For 8 crystals of space group P4/mmm I ran r2SCAN calculations in the unnamed code. The table shows the resulting densities of states at the Fermi level. Before these calculations, the geometries had already been relaxed with PBEsol. The mean atomic mass isn't a calculated result. It follows directly from the formula.

| crystal | mean atomic mass (u) | DOS at the Fermi level (states/eV per atom) |
|---|---|---|
| La2TiAlS6 | 54.5 | 0.42 |
| HfRu2PbO6 | 68.4 | 0.56 |
| Pb2BiPO6 | 75.0 | 0.14 |
| Mn4Co4CO | 48.3 | 0.49 |
| La2TiAlSe6 | 82.6 | 0.49 |
| Pb2BiAsO6 | 79.4 | 0.16 |
| Ca2HfVO6 | 40.6 | 0.19 |
| VPb2AsO6 | 63.6 | 0.19 |

In this set, the density of states at the Fermi level and the mean atomic mass don't seem to be connected in any obvious way. I get the highest density of states at the Fermi level for HfRu2PbO6, 0.56 states/eV per atom, and the lowest density of states at the Fermi level for Pb2BiPO6, 0.14 states/eV per atom.